This table covers 9 single layers that contain oxygen. For each crystal it gives the electron affinity, ionisation energy and band gap. The values come from calculations with HSE03 in VASP. These calculations start from structures relaxed with PBE.

| crystal | electron affinity (eV) | ionisation energy (eV) | band gap (eV) |
|---|---|---|---|
| CdO | 3.9 | 4.76 | 0.89 |
| ZnO | 3.1 | 5.08 | 1.95 |
| CaHgH4O4 | 2.3 | 5.30 | 3.04 |
| PbO | 1.9 | 5.03 | 3.16 |
| SnO2 | 5.6 | 9.41 | 3.84 |
| CaCdH4O4 | 1.5 | 5.59 | 4.07 |
| CaZnH4O4 | 1.3 | 5.47 | 4.13 |
| CaMgH4O4 | 1.2 | 5.78 | 4.63 |
| HfO2 | 2.6 | 8.86 | 6.24 |

No crystal in the table has a band gap above that of HfO2, which is 6.24 eV. No crystal has one below that of CdO, which is 0.89 eV. The ionisation energy and the band gap tend to rise together. There may be exceptions. An exception is SnO2. Its ionisation energy of 9.41 eV is higher than the 5.47 eV of CaZnH4O4. Its band gap of 3.84 eV is smaller than the 4.13 eV of CaZnH4O4.